We calculated the minimum optical phonon frequency, maximum zone-centre phonon frequency without LO shift, mean nearest-neighbour distance and density of 14 crystals of space group I4/mmm with rev-vdW-DF2 in CP2K 2026.2. The results are collected in the table below.

| crystal | min. optical phonon at Γ (cm⁻¹) | max. phonon at Γ, no LO shift (cm⁻¹) | mean nearest-neighbour distance (Å) | density (g/cm³) |
|---|---|---|---|---|
| CaN2 | 277.1 | 1498.67 | 1.63 | 2.96 |
| Cs2BaSnBr2Cl4 | −58.1 | 245.66 | 3.13 | 3.30 |
| Sr2ZnP2 | 47.5 | 399.09 | 2.54 | 3.40 |
| Cs2CdSnBr2Cl4 | −37.5 | 241.71 | 2.93 | 3.90 |
| SrFe2As2 | 111.5 | 315.14 | 2.51 | 6.38 |
| BaPd2P2 | 41.6 | 246.46 | 2.65 | 7.08 |
| Hg5Te4Se | 20.6 | 131.76 | 2.97 | 9.35 |
| WSi2 | 251.0 | 441.51 | 2.61 | 9.72 |
| TaGe2 | 148.1 | 216.45 | 2.78 | 10.84 |
| V2W | 204.9 | 282.71 | 2.63 | 11.24 |
| Hf2Cd | 85.2 | 139.14 | 3.06 | 11.93 |
| AlAu2 | 88.7 | 190.87 | 2.75 | 14.06 |
| GaAu2 | 84.0 | 125.05 | 2.81 | 14.80 |
| TaPt2 | 110.3 | 180.88 | 2.75 | 19.49 |

Of all crystals in the table, Cs2BaSnBr2Cl4 has the largest mean nearest-neighbour distance and CaN2 the smallest. In general, the maximum zone-centre phonon frequency without LO shift is lower where the mean nearest-neighbour distance is larger, although there are exceptions. Compare Cs2BaSnBr2Cl4 and GaAu2. Cs2BaSnBr2Cl4 has the larger mean nearest-neighbour distance, 3.13 Å against 2.81 Å. Its maximum zone-centre phonon frequency without LO shift, however, is higher: 245.66 cm⁻¹ against 125.05 cm⁻¹.

In the table of phonon frequencies, a negative value stands for an imaginary frequency. An imaginary frequency means that the structure is not stable in this form.